**Table of density and mean nearest-neighbour distance for crystals that contain yttrium**

Below are 13 crystals that contain yttrium with their density and mean nearest-neighbour distance. The values come from calculations with r2SCAN+rVV10, run in the unnamed plane-wave code. The mean atomic mass is not a calculated result. It follows from the formula.

```
crystal             mean atomic mass (u)  density (g/cm³)  mean nearest-neighbour distance (Å)
YGa3GeTe7 (P3m1)                   105.3              6.1                               2.8304
Y4Ni3PtSb4 (P-43m)                 101.2              7.8                               2.7513
LuYNi2Sb2 (P-4m2)                  104.1              8.5                               2.7022
LaYI2O2 (Imma)                      85.6              5.7                               2.6462
YIO (P4/nmm)                        77.3              5.4                               2.6135
LaY3O6 (P3m1)                       50.2              5.9                               2.3061
Y2O3 (P-3m1)                        45.2              5.6                               2.2646
Y2ScAl3N6 (C2/m)                    32.3              4.9                               2.1321
YScAl3GaN6 (C2)                     30.7              5.1                               2.0526
YScAl2O6 (R3)                       28.4              4.5                               1.9650
Y2HfSiO7 (Cm)                       45.1              5.2                               1.8473
YNiC2 (Amm2)                        42.9              5.9                               1.8222
Y2Si2O7 (P2_1/c)                    31.5              4.1                               1.7384
```

The mean nearest-neighbour distance ranges from 1.7384 Å for Y2Si2O7 to 2.8304 Å for YGa3GeTe7. Where the mean atomic mass is higher, the mean nearest-neighbour distance is mostly larger as well. This does not hold for YNiC2 and YScAl3GaN6. YNiC2 has the higher mean atomic mass of the two, 42.9 u against 30.7 u. Its mean nearest-neighbour distance of 1.8222 Å is smaller than the 2.0526 Å of YScAl3GaN6. Y2HfSiO7 and Y2ScAl3N6 likewise do not follow the tendency. With 45.1 u, the mean atomic mass of Y2HfSiO7 is higher than the 32.3 u of Y2ScAl3N6. Its mean nearest-neighbour distance of 1.8473 Å is nonetheless smaller than 2.1321 Å.